Values for density and bulk modulus of 8 crystals of space group P4/nmm that contain oxygen come from r2SCAN calculations run in the unnamed plane-wave code.

<table>
<tr><th>crystal</th><th>density (g/cm³)</th><th>bulk modulus (GPa)</th></tr>
<tr><td>KLaHfO4</td><td>6.34</td><td>97</td></tr>
<tr><td>LaPbO</td><td>8.26</td><td>62</td></tr>
<tr><td>BaSrHfTiO6</td><td>6.80</td><td>176</td></tr>
<tr><td>LaZnSbO</td><td>6.62</td><td>66</td></tr>
<tr><td>NbPO5</td><td>3.98</td><td>110</td></tr>
<tr><td>WO3</td><td>6.90</td><td>165</td></tr>
<tr><td>LaSnO</td><td>6.46</td><td>66</td></tr>
<tr><td>LaClO</td><td>5.36</td><td>76</td></tr>
</table>

LaPbO has the highest density (8.26 g/cm³), NbPO5 the lowest (3.98 g/cm³). Sorting by the density does not sort the bulk modulus in any clear way.